The table below lists the refractive index and transverse speed of sound of 16 crystals that contain sulfur, all calculated with LDA in VASP 6.6.1.

| crystal | long-wavelength refractive index | transverse speed of sound (km/s) |
|---|---|---|
| Li2SO3 (Cc) | 1.71 | 3.6 |
| MgS (zinc blende) | 2.04 | 3.0 |
| Mg4TeSe2S (Amm2) | 2.22 | 2.1 |
| Li3PSe2S2 (Fmm2) | 2.25 | 1.9 |
| SrCaS2 (R-3m) | 2.28 | 3.5 |
| BaS (rock salt) | 2.28 | 2.5 |
| MgS (rock salt) | 2.35 | 4.6 |
| ZnS (zinc blende) | 2.47 | 2.9 |
| CdZnS2 (P-4m2) | 2.52 | 2.3 |
| Be3CdSe3S (R3m) | 2.53 | 2.9 |
| SiGeSe2S2 (C2) | 2.68 | 2.0 |
| K2SnBiAsS6 (P3) | 2.68 | 2.0 |
| Al2CS (P3m1) | 2.68 | 4.8 |
| LiAgS (Cmcm) | 2.69 | 1.4 |
| K2SnBi2S6 (P-31m) | 2.74 | 2.0 |
| Ga2CS (P3m1) | 2.86 | 3.5 |

Of all the crystals listed, Ga2CS has the highest refractive index, 2.86, while Li2SO3 has the lowest, 1.71. In this set of crystals, knowing the transverse speed of sound tells us little about the refractive index. If we pick out the 3 crystals that contain magnesium, their mean refractive index is 2.20, compared with 2.49 for the remaining ones.

As always with such calculations, they do not show whether all of these crystals can be made, and some have only been studied on paper.